# Computed values: electron affinity and mean nearest-neighbour distance of films that contain tin

The table lists the electron affinity and mean nearest-neighbour distance of 12 films that contain tin. All values were calculated with PBE in VASP.

```
crystal           crystal structure                    film  electron affinity (eV)  mean nearest-neighbour distance (Å)
Mg2SiSnN4(100)                  I-4                   9.5 Å                    5.30                                1.873
TiSnO4(110)                  I4_1md                   7.1 Å                    5.49                                1.923
Zn2SnO4(010)                   Pbam                  14.6 Å                    4.99                                1.967
MgSnO2(100)                  P4/nmm                   7.8 Å                    4.40                                2.027
MgSnO3(0001)                    R-3                  14.3 Å                    3.36                                2.028
MgSn2O3(010)                 P2_1/m                   6.0 Å                    3.07                                2.069
MgSnAs2(11-20)                    –  9 Å, As at the surface                    4.52                                2.582
SnPbSeS(11-20)                  R3m                   6.4 Å                    3.90                                2.656
SnPb4S5(11-20)                 R-3m                   4.2 Å                    3.12                                2.702
BaSnS2(010)                  P2_1/c                  18.7 Å                    2.12                                2.733
K2Sn2SbAs(11-20)               P3m1                   4.3 Å                    2.46                                2.930
SnPbTe2(110)                 P4/mmm                  16.2 Å                    3.84                                3.144
```

In electron affinity, TiSnO4(110) leads the table with 5.49 eV. BaSnS2(010) comes last with 2.12 eV. Where the electron affinity is larger, the mean nearest-neighbour distance is mostly smaller. SnPbTe2(110) is an exception. Its electron affinity is larger than that of MgSn2O3(010), 3.84 eV against 3.07 eV. Yet its mean nearest-neighbour distance is larger, 3.144 Å against 2.069 Å.